## Results for sheets that contain tellurium: net spin moment per atom and work function

The table lists net spin moment per atom and work function for 7 sheets that contain tellurium, calculated with LDA in GPAW. Structural relaxation was carried out in advance with rev-vdW-DF2, and the values were calculated for those structures.

```
crystal            form  net moment per atom (μB)  work function (eV)
FeTe           2 layers                       1.0                 4.4
HfVTe4     single layer                       0.2                 5.0
VTeSe          2 layers                       0.3                 5.1
CrTe2      single layer                       0.8                 5.3
VTe2           2 layers                       0.3                 5.3
HfVTe2S2       2 layers                       0.2                 5.3
HfCrTe2S2  single layer                       0.4                 5.4
```

Within this set, there is no evident tendency linking net spin moment per atom with work function. The mean net spin moment per atom is 0.2 μB for the 4 crystals that contain vanadium and 0.7 μB for all other entries.